### Calculated lattice parameter a, maximum zone-centre phonon frequency without LO shift and density of crystals of space group Cmmm that contain fluorine

Listed here are 11 crystals of space group Cmmm that contain fluorine with their lattice parameter a, maximum zone-centre phonon frequency without LO shift and density, calculated with PET-MAD-S 1.6 in UPET 0.3.1.

| crystal | a (Å) | max. phonon at Γ, no LO shift (cm⁻¹) | density (g/cm³) |
|---|---|---|---|
| BeCdF4 | 6.329 | 815.0 | 4.93 |
| NbNF | 6.728 | 787.8 | 5.53 |
| Sc2InF9 | 5.746 | 636.9 | 3.09 |
| YSc2F9 | 5.838 | 626.5 | 2.72 |
| MgZnF4 | 6.586 | 522.0 | 4.10 |
| NbPF | 7.670 | 487.3 | 4.85 |
| Mg3PbF8 | 7.675 | 468.9 | 5.11 |
| AgAsF4 | 7.380 | 464.9 | 4.50 |
| YAg2Te2F | 8.043 | 456.8 | 6.10 |
| InAsF4 | 8.145 | 424.4 | 3.98 |
| Rb2YTe2F | 8.839 | 191.5 | 4.43 |

Crystals with a larger lattice parameter a mostly have a lower maximum zone-centre phonon frequency without LO shift. An exception is BeCdF4. Its lattice parameter a is larger than that of Sc2InF9 (6.329 Å against 5.746 Å), but its maximum zone-centre phonon frequency without LO shift is higher: 815.0 cm⁻¹ against 636.9 cm⁻¹. The 3 crystals that contain yttrium have a mean maximum zone-centre phonon frequency without LO shift of 424.9 cm⁻¹. The others have a mean of 575.9 cm⁻¹.